Crystals that contain chlorine compared by band gaps

Using VASP 6.6.1 with HSE06, band gaps were calculated for 10 crystals that contain chlorine. The table gives the results. Geometries come from an earlier relaxation with PBEsol. Mean atomic masses come from the formulas, not from the calculations.

\begin{tabular}{lrrr}
\hline
crystal & structure & mean atomic mass (u) & band gap (eV) \\
\hline
Ag5PS4Cl2 & Amm2 & 64 & 2.7 \\
K2CdHgCl6 & P4/mmm & 60 & 1.2 \\
SrClF & P6\_3/mmc & 47 & 7.1 \\
Pb2NCl & P-4m2 & 116 & 0.0 \\
Sc2Br3Cl3 & Pm & 54 & 3.7 \\
CuAgCl2 & P3m1 & 61 & 2.1 \\
Ca6As2Br3Cl3 & Pmmm & 53 & 2.5 \\
CsRbCl2 & P4/mmm & 72 & 6.4 \\
Cd2PCl & P3m1 & 73 & 0.0 \\
KCl & rock salt & 37 & 6.7 \\
\hline
\end{tabular}

The band gap mostly runs against the mean atomic mass here, with some exceptions. CsRbCl2 and K2CdHgCl6 go against this: CsRbCl2 has the higher mean atomic mass (72 u against 60 u), yet its band gap is larger, 6.4 eV against 1.2 eV. For CsRbCl2 the mean atomic mass is 72 u and for Cd2PCl it is 73 u, nearly equal. The band gap, however, is 6.4 eV for CsRbCl2 and 0.0 eV for Cd2PCl.